Here we have 11 point defects in crystals that contain gallium. For each one the table gives the outward shift of the neighbours and maximum shift of a host atom. These are calculated values, from MACE-MPA-0+D3(BJ) runs in MACE 0.3.16.

```
crystal,crystal structure,defect,mean outward shift of neighbours (Å),max. shift of a host atom (Å)
AlGa2SbP2,Imm2,"P vacancy (next to 4 Ga), −2.25% biaxial strain in the (001) plane, cell of 29 atoms",-0.484,0.707
GaSe,R3m,"Se vacancy (site 2 of 2), cell of 51 atoms",-0.446,0.498
AlGa2As3,I-4m2,"Ga vacancy, cell of 29 atoms",-0.288,0.293
Ga3Te2Se,–,"Ga vacancy (site 6 of 6), sheet, cell of 35 atoms",-0.228,0.829
Ga2SeS,P3m1,"S vacancy (site 1 of 4), cell of 47 atoms",-0.213,0.213
Al2Ga3AsP4,Imm2,"Ga vacancy (next to 1 As and 3 P), cell of 29 atoms",-0.208,0.371
MnGa2O4,spinel,"Mn vacancy, cell of 27 atoms",0.074,0.118
Al3Ga2InN6,Pm,"N-on-Al antisite (site 3 of 3), cell of 24 atoms",0.081,0.289
Ga4CdAs4Se,R3m,"Cd-on-Ga antisite (site 1 of 4), cell of 30 atoms",0.127,0.133
AlGaCu2O4,P2/m,"Ga vacancy, cell of 31 atoms",0.158,0.194
AlGa2InO6,R3,"Ga vacancy (site 1 of 2), cell of 39 atoms",0.169,0.193
```

The outward shift of the neighbours and the maximum shift of a host atom tend to move in opposite directions in this table. A crystal with a larger outward shift of the neighbours will most often have a smaller maximum shift of a host atom. A few may break the pattern. The trend does not hold for every pair. Compare the Ga vacancy in AlGaCu2O4 with the Mn vacancy in MnGa2O4. The outward shift of the neighbours of the Ga vacancy in AlGaCu2O4 is 0.158 Å, that of the Mn vacancy in MnGa2O4 is 0.074 Å. But the maximum shift of a host atom of the Ga vacancy in AlGaCu2O4 is larger, at 0.194 Å against 0.118 Å. For the Ga vacancy in Ga3Te2Se the maximum shift of a host atom is 0.829 Å. No crystal in the table goes above that. For the Mn vacancy in MnGa2O4 it is 0.118 Å, and none goes below. Compare two groups. Group one: the 3 crystals that contain oxygen, with a mean maximum shift of a host atom of 0.168 Å. Group two: the rest, with 0.417 Å.